### Log entry: minimum direct gap and maximum zone-centre phonon frequency without LO shift of crystals that contain gold

For 8 crystals that contain gold I ran PBE+D3(BJ) calculations in the unnamed code to get the minimum direct gap and maximum zone-centre phonon frequency without LO shift. The values are in the table.

```
crystal            minimum direct gap (eV)  max. phonon at Γ, no LO shift (cm⁻¹)
K2AuF5 (Cmcm)                          0.8                                 563.4
GaAuF4 (Cmmm)                          0.4                                 510.0
AuBiCl4 (Cmmm)                         0.9                                 269.0
AuBr (I4_1/amd)                        1.7                                 236.3
AuBr (P4_2/ncm)                        1.5                                 239.6
Li3AgAuBr5 (Imm2)                      1.6                                 276.6
Au2IBr (I4_1md)                        1.9                                 220.6
Li3AgAuCl5 (Imm2)                      1.8                                 312.9
```

Of all rows, Au2IBr shows the largest minimum direct gap, at 1.9 eV. The smallest minimum direct gap belongs to GaAuF4, at 0.4 eV. The maximum zone-centre phonon frequency without LO shift and the minimum direct gap tend to move in opposite directions in this table, although a few rows break the pattern.

Compare Li3AgAuCl5 and AuBr (P4_2/ncm). The maximum zone-centre phonon frequency without LO shift of Li3AgAuCl5 is higher (312.9 cm⁻¹ against 239.6 cm⁻¹), and still its minimum direct gap is larger (1.8 eV against 1.5 eV). Taking only the 4 crystals that contain bromine, I get a mean minimum direct gap of 1.7 eV. The others give 1.0 eV.